### Crystals with the half-Heusler structure: calculated band gap and elastic constant C44

Using SIESTA 5.4.2, we computed the band gap and elastic constant C44 of 6 crystals with the half-Heusler structure at the PBE level. The results are listed in the table.

```
crystal  band gap (eV)  C44 (GPa)
HfNiSi             0.7         93
TiPdSi             0.7         80
ZrPtSn             1.0         68
ZrNiSn             0.5         68
ZrPdSn             0.4         61
ZnAlPd             0.0          2
```

The band gap ranges from 0.0 eV for ZnAlPd to 1.0 eV for ZrPtSn. In general, the elastic constant C44 increases with the band gap, so that a larger band gap mostly goes along with a higher elastic constant C44. For ZrPtSn and HfNiSi the trend is reversed: ZrPtSn has the larger band gap of the two (1.0 eV against 0.7 eV), while its elastic constant C44 is lower (68 GPa against 93 GPa).